Current results on volume per atom, density and bulk modulus for elemental crystals

This report covers 7 elemental crystals. For each of them I calculated the volume per atom, density and bulk modulus with RPBE+D3 in GPAW, and the table gives the values.

```
crystal	structure	volume per atom (Å³)	density (g/cm³)	bulk modulus (GPa)
Bi	Pm-3m	34.5	10.068	50
Te	P3_121	33.9	6.247	22
Te	Pm-3m	31.8	6.669	53
Sb	Pm-3m	29.3	6.892	61
Sn	Pm-3m	29.2	6.751	49
As	Pm-3m	20.0	6.205	86
Au	bcc	18.6	17.632	118
```

Au comes out with the highest bulk modulus in the table, 118 GPa, while the lowest bulk modulus, 22 GPa, belongs to Te (P3_121). On the whole, a smaller volume per atom is mostly found in the crystals whose bulk modulus is higher. I note an exception in Te (Pm-3m) compared with Sn: its bulk modulus is higher (53 GPa versus 49 GPa), while its volume per atom is larger (31.8 Å³ versus 29.2 Å³).